### Data set on crystals of space group P6_3/mmc, with density, volume per atom and bulk modulus

This entry records density, volume per atom and bulk modulus of 10 crystals of space group P6_3/mmc. The values were calculated with PET-OMat-S, using UPET 0.3.1.

```
crystal   density (g/cm³)  volume per atom (Å³)  bulk modulus (GPa)
Li9Si4              1.500                  14.9               38.56
Na3P                1.755                  23.6               23.94
ZrC                 5.555                  15.4              167.77
Zr4AlN3             6.280                  14.3              170.63
YCdGe               6.744                  22.5               64.60
Ti3TaC2             7.400                  13.0              170.22
Ta3Al3C5            9.145                  11.3              208.91
Ni3Pd               9.753                  12.0              186.78
NbW2C3             10.934                  12.6              257.28
TaMoN2             12.059                  10.5              356.30
```

Of the crystals listed, TaMoN2 had the highest bulk modulus, 356.30 GPa, and Na3P the lowest bulk modulus, 23.94 GPa. On the whole, a larger volume per atom went with a lower bulk modulus in this table. The comparison of ZrC with Li9Si4 ran the other way. With 15.4 Å³ against 14.9 Å³, ZrC had the larger volume per atom, yet its bulk modulus of 167.77 GPa was higher than the 38.56 GPa of Li9Si4.